### Exercise on point defects in crystals that contain hafnium: substitution energy and distance to the site's neighbours

We start from 13 point defects in crystals that contain hafnium. For each of them the table gives the substitution energy and distance to the site's neighbours, calculated at the MACE-MPA-0+D3(BJ) level with MACE.

```
crystal,crystal structure,defect,substitution energy (eV),mean distance to neighbours (Å)
HfSe2,CdI2 type,"La-doped, cell of 27 atoms",0.235,2.916
HfSeS,P-3m1,"Zr-doped, cell of 36 atoms",0.079,2.674
ZrHf2S6,P-3m1,"Cl-doped, cell of 36 atoms",-0.724,2.661
ZrHf3Se3S5,Pm,"Cl-doped, cell of 24 atoms",-0.420,2.643
Hf2SnSe3S3,P3m1,"In-doped, cell of 36 atoms",0.106,2.624
ZrHfSeS3,P3m1,"P-doped, cell of 36 atoms",1.987,2.545
Zr2Hf3SeS9,Cm,"P-doped, cell of 30 atoms",2.339,2.537
Hf4TeSe7,Pm,"S-doped, cell of 24 atoms",-0.487,2.535
HfSi2SnO8,Cmm2,"Cl-doped, cell of 24 atoms",3.697,2.322
ZrHfO4,Pban,"Y-doped, cell of 24 atoms",1.983,2.285
ZrHfSi2O8,I-4m2,"In-doped, cell of 48 atoms",7.232,1.985
HfGeO4,I4_1/a,"Sb-doped, cell of 24 atoms",1.677,1.936
HfTiO4,P2_1/m,"N-doped, cell of 48 atoms",4.091,1.913
```

The distance to the site's neighbours ranges from 1.913 Å for N-doped HfTiO4 to 2.916 Å for La-doped HfSe2. Crystals with a larger distance to the site's neighbours mostly have a lower substitution energy, although this is a tendency rather than a strict rule. Compare La-doped HfSe2 with S-doped Hf4TeSe7. Although La-doped HfSe2 has the larger distance to the site's neighbours of the two (2.916 Å against 2.535 Å), its substitution energy of 0.235 eV is higher than the −0.487 eV of S-doped Hf4TeSe7.